# Calculated lattice parameter a and density for crystals of space group P4/mmm that contain carbon

For 8 crystals of space group P4/mmm that contain carbon, the lattice parameter a and density were calculated with rev-vdW-DF2 using VASP, and the results are given below.

```
crystal	a (Å)	density (g/cm³)
ZrTaC2	3.2375	10.31
CaFeCO2	3.9224	4.23
FePbCO2	3.9808	8.68
SrFeCO2	4.0198	5.32
BaFeCO2	4.1424	6.18
CaLaC12	4.3621	2.72
SrLaC12	4.3758	3.05
BaLaC12	4.3845	3.34
```

A larger lattice parameter a generally went together with a lower density. One exception was BaFeCO2: its lattice parameter a was larger than that of CaFeCO2 (4.1424 Å against 3.9224 Å), yet its density was higher (6.18 g/cm³ against 4.23 g/cm³).